# Crystals that contain tungsten and their calculated minimum optical phonon frequency, density, maximum zone-centre phonon frequency without LO shift and volume per atom

I used SIESTA 5.4.2 with revPBE to calculate the minimum optical phonon frequency, density, maximum zone-centre phonon frequency without LO shift and volume per atom of 7 crystals that contain tungsten, and the table lists the results.

| crystal | structure | min. optical phonon at Γ (cm⁻¹) | density (g/cm³) | max. phonon at Γ, no LO shift (cm⁻¹) | volume per atom (Å³) |
|---|---|---|---|---|---|
| WO3 | Cmcm | 73.5 | 6.631 | 976.6 | 14.514 |
| CrWO6 | P4/mmm | −567.2 | 5.221 | 836.2 | 13.193 |
| TaWO4 | Cmmm | 120.3 | 10.096 | 668.6 | 11.754 |
| Ta2WN3 | P-62m | 142.7 | 14.110 | 642.3 | 11.529 |
| TiWO4 | Cmmm | 145.1 | 7.303 | 639.5 | 11.206 |
| WSi2 | I4/mmm | 256.0 | 9.634 | 445.1 | 13.790 |
| TiW | Cmmm | 148.9 | 11.710 | 234.4 | 16.428 |

Of the crystals in the table, WSi2 has the highest minimum optical phonon frequency (256.0 cm⁻¹) and CrWO6 the lowest (−567.2 cm⁻¹). Crystals with a higher minimum optical phonon frequency mostly have a lower maximum zone-centre phonon frequency without LO shift. Compared with CrWO6, WO3 has a higher minimum optical phonon frequency, 73.5 cm⁻¹ against −567.2 cm⁻¹. Its maximum zone-centre phonon frequency without LO shift, however, is higher: 976.6 cm⁻¹ for WO3 and 836.2 cm⁻¹ for CrWO6. revPBE generally gives slightly larger volumes than measured, and hence slightly lower densities. I list imaginary phonon frequencies in the table as negative numbers. Wherever one appears, the structure is not stable in this form.